The table lists band gap, transverse speed of sound, longitudinal speed of sound and Poisson's ratio for 10 crystals that contain magnesium, all calculated with RPBE in SIESTA 5.4.2.

```
crystal	band gap (eV)	transverse speed of sound (km/s)	longitudinal speed of sound (km/s)	Poisson's ratio
MgTe (wurtzite)	2.5	1.84	3.71	0.34
Mg2Zn3Cd2Se7 (R3m)	1.1	2.05	4.08	0.33
MgTe (zinc blende)	2.5	1.98	3.85	0.32
MgPb3 (P-6m2)	0.0	0.90	2.21	0.40
Lu2Mg9Sc (P-3m1)	0.0	2.11	4.22	0.33
Mg2SeS (P-4m2)	2.9	2.78	5.38	0.32
MgZnCd2O4 (Pm)	0.7	2.28	5.18	0.38
MgHgTeSe (R3m)	0.2	1.50	3.12	0.35
MgCd3 (P-6m2)	0.0	1.29	2.84	0.37
Mg2TeS (R3m)	1.6	2.28	4.43	0.32
```

A tendency showed between band gap and Poisson's ratio: as one rose, the other mostly fell. MgZnCd2O4 and Lu2Mg9Sc did not fit the tendency. MgZnCd2O4 had the larger band gap, 0.7 eV against 0.0 eV, and still the higher Poisson's ratio, 0.38 against 0.33.